Volume per atom, density, shear modulus and elastic constant C13 for crystals of space group P-6

This table gives the volume per atom, density, shear modulus and elastic constant C13 of 13 crystals of space group P-6. Every value was computed with SevenNet-0 using SevenNet.

```
crystal     volume per atom (Å³)  density (g/cm³)  shear modulus (GPa)  C13 (GPa)
TaNbVN3                    10.97             9.26                55.27      216.2
Ta2VN3                     11.01            11.44                56.60      229.6
HfTaVN3                    11.35            11.03                54.84      204.2
Ta2Co12P7                  11.40             8.92                47.08      195.6
Hf2Co12P7                  11.59             8.74                58.37      186.1
TaNbN2                     11.70            10.71                76.54      231.1
Ta5NbC6                    12.17            12.16                81.96      236.4
Ti6GaBSb                   16.09             5.61                42.36      117.7
MgAuPt4                    16.13            17.18                34.17      153.9
MgCdPt4                    16.47            15.41                29.97      138.0
Ba2ZnS3                    37.68             3.20                 8.67        9.3
Ba2MgS3                    38.89             2.81                14.04       10.3
NaY3TeSeS3                 39.49             2.77                 4.93       16.1
```

Ta5NbC6 has the highest elastic constant C13 in the table, at 236.4 GPa, and Ba2ZnS3 the lowest, at 9.3 GPa. Sorting by shear modulus shows a tendency: the higher the shear modulus, the higher the elastic constant C13, with some departures. For Hf2Co12P7 (shear modulus 58.37 GPa, elastic constant C13 186.1 GPa) and TaNbVN3 (shear modulus 55.27 GPa, elastic constant C13 216.2 GPa), the tendency fails: the higher shear modulus belongs to Hf2Co12P7, yet its elastic constant C13 is lower.